# Crystals that contain niobium: mean nearest-neighbour distance, formation energy and density

We consider 16 crystals that contain niobium. Their mean nearest-neighbour distance, formation energy and density were calculated with the unnamed plane-wave code at the PBE+D3(BJ) level and are listed below.

```
crystal    structure  mean nearest-neighbour distance (Å)  formation energy (eV/atom)  density (g/cm³)
NbCl5         P2_1/c                               2.2927                      -1.331            2.525
NbWS4          P-3m1                               2.4356                      -1.051            6.216
NbSeS         P6_3mc                               2.5084                      -1.011            5.613
NbSeS           P3m1                               2.5191                      -1.006            5.655
NbMoSeS3        P3m1                               2.4548                      -0.982            5.419
Nb3SnS8         Imm2                               2.4847                      -0.876            4.591
Nb2W2Se7S       P3m1                               2.5429                      -0.734            7.811
NbSbS4          P2/m                               2.4931                      -0.712            4.433
NbWTeSe3        P3m1                               2.5970                      -0.559            8.219
NbPCl          P-6m2                               2.5308                      -0.534            4.902
Nb2Te3Se        P3m1                               2.7246                      -0.524            7.313
NbTe2           C2/m                               2.7404                      -0.466            7.698
NbPS4            I-4                               2.1743                      -0.410            2.978
NbSn3Se8       P-6m2                               2.7376                      -0.292            6.395
NbWMo2Te8         Pm                               2.7441                      -0.258            8.427
NbH5            I4/m                               1.5033                       0.526            4.718
```

Of the crystals listed, NbWMo2Te8 has the largest mean nearest-neighbour distance, 2.7441 Å, and NbH5 the smallest, 1.5033 Å. A tendency can be seen in the table: a larger mean nearest-neighbour distance mostly comes with a higher density. Not every pair follows this pattern. For NbPCl the mean nearest-neighbour distance is 2.5308 Å and for NbWS4 it is 2.4356 Å, so NbPCl has the larger mean nearest-neighbour distance, yet the density of NbPCl, 4.902 g/cm³, is lower than the 6.216 g/cm³ of NbWS4. Although the mean nearest-neighbour distance is almost equal for Nb2W2Se7S (2.5429 Å) and NbPCl (2.5308 Å), the density differs markedly, at 7.811 g/cm³ against 4.902 g/cm³.